### Calculated shear modulus, formation energy and mean nearest-neighbour distance of crystals of space group R-3

The table lists shear modulus, formation energy and mean nearest-neighbour distance for 13 crystals of space group R-3, calculated with MACE-MPA-0+D3(BJ) in MACE.

| crystal | shear modulus (GPa) | formation energy (eV/atom) | mean nearest-neighbour distance (Å) |
|---|---|---|---|
| TaNbAg2O6 | 68.95 | -2.050 | 2.083 |
| Mg3SeO6 | 76.91 | -2.189 | 1.885 |
| NaNbO3 | 38.89 | -2.615 | 2.000 |
| ScAl3O6 | 104.97 | -3.309 | 1.877 |
| Ce2AlGaO6 | 78.25 | -3.110 | 2.008 |
| GeBiTe3 | 16.87 | -0.160 | 2.694 |
| GaInO3 | 74.59 | -1.922 | 1.994 |
| NbCuO3 | 16.99 | -1.910 | 1.959 |
| AlGaBi2O6 | 72.03 | -2.024 | 2.025 |
| NaLiN2O6 | 20.53 | -1.193 | 1.471 |
| AlInO3 | 91.37 | -2.481 | 1.937 |
| Li2TaNbO6 | 96.51 | -2.784 | 1.984 |
| MgAsSe3 | 14.56 | -0.530 | 2.424 |

- The highest shear modulus in the table belongs to ScAl3O6 (104.97 GPa), the lowest to MgAsSe3 (14.56 GPa).
- Where the formation energy is higher, the shear modulus is usually lower.
- Compared with NaNbO3, GaInO3 has a higher formation energy (-1.922 eV/atom against -2.615 eV/atom) but a higher shear modulus (74.59 GPa against 38.89 GPa), contrary to the tendency.
- The mean shear modulus is 86.66 GPa among the 4 crystals that contain aluminium and 47.20 GPa among the rest.